The following table gives calculated values of lattice parameter b, density, formation energy and lattice parameter a for 8 crystals of space group Cmme that contain silicon. All calculations used r2SCAN and were run in VASP.

| crystal | b (Å) | density (g/cm³) | formation energy (eV/atom) | a (Å) |
|---|---|---|---|---|
| ZrMoSi4 | 8.1556 | 5.53 | -0.3424 | 4.643 |
| NbMoSi4 | 7.9906 | 5.96 | -0.4316 | 4.591 |
| TiWSi4 | 7.9546 | 6.95 | -0.3371 | 4.535 |
| HfMoSi4 | 8.1481 | 7.28 | -0.3341 | 4.622 |
| WMoSi4 | 7.8111 | 8.09 | -0.3838 | 4.539 |
| HfCoNiSi2 | 9.6266 | 8.89 | -0.7359 | 5.242 |
| HfCoPdSi2 | 9.9083 | 9.29 | -0.6771 | 5.373 |
| HfCoPtSi2 | 9.7478 | 11.17 | -0.7631 | 5.424 |

- At one end of the lattice parameter a range stands HfCoPtSi2 with 5.424 Å. At the other end stands TiWSi4 with 4.535 Å.
- A larger lattice parameter b mostly goes with a larger lattice parameter a in this table.
- Compare TiWSi4 and WMoSi4: the lattice parameter b is 7.9546 Å for TiWSi4 and 7.8111 Å for WMoSi4, so TiWSi4 has the larger lattice parameter b. Its lattice parameter a, however, is smaller: 4.535 Å against 4.539 Å.
- The mean lattice parameter a is 5.346 Å over the 3 crystals that contain cobalt and 4.586 Å over the rest.
- In the series HfCoNiSi2 5.242 Å, HfCoPdSi2 5.373 Å, HfCoPtSi2 5.424 Å, one element moves down a group of the periodic table, and the lattice parameter a rises at each step.

These results say nothing about whether each crystal can be made, and some of the crystals are known only from calculations.